## Table of longitudinal speed of sound and Debye temperature for crystals that contain germanium

What follows is a table of longitudinal speed of sound and Debye temperature for 17 crystals that contain germanium, computed with UPET 0.3.1 at the PET-OMAD-S level.

```
crystal,structure,longitudinal speed of sound (km/s),elastic Debye temperature (K)
Si3GeO8,Cmmm,10.4,1015.5
MgAl2GeN4,I-4,8.9,750.4
GeO2,I4_1/amd,7.3,606.7
Si14GeSn,P-42m,7.0,475.1
CoGe,P2_13,5.6,436.7
Ge3Sn3N8,R3,5.6,408.6
Re2SiGe,P2_1,5.1,365.3
CaGe,Cmcm,4.9,341.2
ZrTaGe2,Pmmm,4.7,304.6
Pt4Si3Ge,Cmc2_1,4.5,294.8
Si3GeSn2,Cm,4.8,287.7
IrGe,Pnma,4.3,283.1
MgCu2GeSe4,I-4,4.3,252.9
Ge4SnPb,P3m1,3.5,208.6
GeSn2Se4,C2/m,3.5,208.5
Cd2Ag4GeSnS8,Pm,4.0,208.0
Cs4GeSnICl11,Cm,2.3,136.3
```

Looking at the Debye temperature and the longitudinal speed of sound side by side, the two tend to increase together: a higher Debye temperature mostly comes with a higher longitudinal speed of sound. Set against Cd2Ag4GeSnS8, Ge4SnPb breaks the pattern: with 208.6 K its Debye temperature is higher than the 208.0 K of Cd2Ag4GeSnS8, but with 3.5 km/s its longitudinal speed of sound is lower than the 4.0 km/s of Cd2Ag4GeSnS8. The Debye temperature ranges from 136.3 K for Cs4GeSnICl11 up to 1015.5 K for Si3GeO8.